Elastic constant C11, Debye temperature and bulk modulus of crystals of three elements

Calculated data: elastic constant C11, Debye temperature and bulk modulus of 15 crystals of three elements. Method: LDA. Program: CP2K 2026.2.

| crystal | structure | C11 (GPa) | elastic Debye temperature (K) | bulk modulus (GPa) |
|---|---|---|---|---|
| Pb6SeS5 | P-3m1 | 109.45 | 237 | 64 |
| In3SbP2 | P3m1 | 100.13 | 250 | 60 |
| AlInO3 | R3c | 394.40 | 635 | 186 |
| CdSnSb2 | I-42d | 65.35 | 195 | 46 |
| Al2BiAs | P3m1 | 101.20 | 266 | 57 |
| Al3P2N | I-4m2 | 210.09 | 615 | 111 |
| Na3AsS4 | I-43m | 57.09 | 256 | 31 |
| Ga3SbAs2 | I-4m2 | 126.23 | 309 | 66 |
| Ca3SbCl3 | Pm-3m | 96.28 | 317 | 39 |
| Mg3SeS2 | I-4m2 | 86.52 | 321 | 55 |
| ScNO4 | I4_1/amd | 245.27 | 709 | 157 |
| InAlSb2 | P-4m2 | 92.96 | 241 | 51 |
| GeSnTe2 | P4/mmm | 102.13 | 262 | 53 |
| TlAgSe2 | I-42d | 64.67 | 155 | 55 |
| Sc2InN3 | P-3m1 | 424.09 | 686 | 215 |

There is a tendency here. Crystals with a higher elastic constant C11 usually have a higher bulk modulus. Compare Ca3SbCl3 with TlAgSe2. Ca3SbCl3 has the higher elastic constant C11 (96.28 GPa against 64.67 GPa), but its bulk modulus is lower (39 GPa against 55 GPa). Crystals that contain nitrogen number 3. On average their bulk modulus is 161 GPa. For the remaining crystals it is 64 GPa. Sc2InN3 has the highest bulk modulus in the table, 215 GPa. Na3AsS4 has the lowest bulk modulus, 31 GPa.